This table gathers the mean nearest-neighbour distance and density of 9 crystals of space group P4mm, all computed at the PBEsol level with VASP.

| crystal | mean nearest-neighbour distance (Å) | density (g/cm³) |
|---|---|---|
| CsTi2PC | 2.373 | 3.793 |
| TiCuRuW | 2.584 | 11.777 |
| LaYCo2Si2 | 2.512 | 6.158 |
| Sr2In3As3 | 2.987 | 6.048 |
| MgZn2CdO4 | 2.031 | 5.117 |
| CsSc2AsC | 2.564 | 3.577 |
| MnFeNi9Pd | 2.465 | 9.380 |
| TiCo3Ru3Mo | 2.542 | 10.388 |
| Ba2Sr2Zr3HfO12 | 2.235 | 6.343 |

In this table, the mean nearest-neighbour distance and the density show no clear relation to each other. Separating out the 3 crystals that contain titanium gives an average density of 8.653 g/cm³ for this group and 6.104 g/cm³ for all others.